All density, band gap and mean nearest-neighbour distance values for the 11 crystals of two elements below were calculated in SIESTA 5.4.2 at the PBEsol+D3(BJ) level.

| crystal | density (g/cm³) | band gap (eV) | mean nearest-neighbour distance (Å) |
|---|---|---|---|
| MgSe (zinc blende) | 3.310 | 2.8 | 2.5626 |
| MgS (P3m1) | 2.086 | 3.4 | 2.4419 |
| SnS2 (I-42d) | 4.095 | 1.4 | 2.4297 |
| MgTe (NiAs type) | 5.027 | 0.8 | 2.9276 |
| CaTe (rock salt) | 4.650 | 1.4 | 3.1052 |
| SnO2 (P6_222) | 3.773 | 1.7 | 1.9621 |
| RbF (rock salt) | 4.114 | 5.8 | 2.7625 |
| InAs (zinc blende) | 5.645 | 0.0 | 2.6269 |
| MgSe (P6_3mc) | 3.312 | 2.8 | 2.5612 |
| Li2S (rutile) | 1.476 | 2.6 | 2.2983 |
| Na2O (antifluorite) | 2.537 | 2.1 | 2.3618 |

There is a general tendency for the density to be higher in crystals whose mean nearest-neighbour distance is larger. MgS and SnO2 go against this: MgS has the larger mean nearest-neighbour distance of the two (2.4419 Å against 1.9621 Å), yet its density is lower (2.086 g/cm³ against 3.773 g/cm³). The comparison of MgSe (zinc blende) with SnS2 yields an exception too, because the mean nearest-neighbour distance of MgSe (zinc blende) is larger (2.5626 Å against 2.4297 Å) and yet its density is lower, 3.310 g/cm³ as opposed to 4.095 g/cm³ for SnS2.